Calculated values (PBE, VASP) of the densities for 16 crystals of space group I4/mmm that contain oxygen follow. The formula alone determines the mean atomic mass given in the table.

| crystal | mean atomic mass (u) | density (g/cm³) |
|---|---|---|
| Al6O | 25.4 | 2.4 |
| BiSb2O2 | 96.9 | 8.0 |
| Sb3O | 95.3 | 7.1 |
| Ni2Te2O | 77.7 | 7.3 |
| HfO3 | 56.6 | 10.4 |
| Li2Zr2O3 | 34.9 | 4.2 |
| MgNb2O4 | 39.2 | 3.5 |
| GaGe2O4 | 39.9 | 5.5 |
| Pb2CO2 | 91.7 | 8.5 |
| PbO3 | 63.8 | 8.9 |
| Ga2O3 | 37.5 | 4.7 |
| Mg3Te2O | 57.4 | 3.6 |
| In2GeO2 | 66.9 | 6.2 |
| In2CuO4 | 51.0 | 7.1 |
| MgCd2O3 | 49.5 | 5.7 |
| SrMg3O4 | 28.1 | 3.9 |

The highest density in the table belongs to HfO3 (10.4 g/cm³), the lowest to Al6O (2.4 g/cm³). On the whole, sorting by mean atomic mass also sorts by density, with some departures.

Sb3O and HfO3 do not fit. The mean atomic mass is higher for Sb3O (95.3 u against 56.6 u), while the density of Sb3O is lower (7.1 g/cm³ against 10.4 g/cm³). Sb3O is less dense than HfO3 although its atoms are heavier. The reason is that they take up more room: 22.3 Å³ against 9.0 Å³ per atom. Mg3Te2O has a higher mean atomic mass than GaGe2O4 (57.4 u against 39.9 u), yet a lower density (3.6 g/cm³ against 5.5 g/cm³). This pair is a further exception. Although the atoms of Mg3Te2O are heavier, it is less dense than GaGe2O4, since each atom occupies more volume, 26.6 Å³ against 12.1 Å³. Compare HfO3 and Mg3Te2O: mean atomic mass 56.6 u and 57.4 u, density 10.4 g/cm³ and 3.6 g/cm³. Similar in one, clearly apart in the other. PBE usually gives volumes slightly larger than measured, and so densities slightly too low.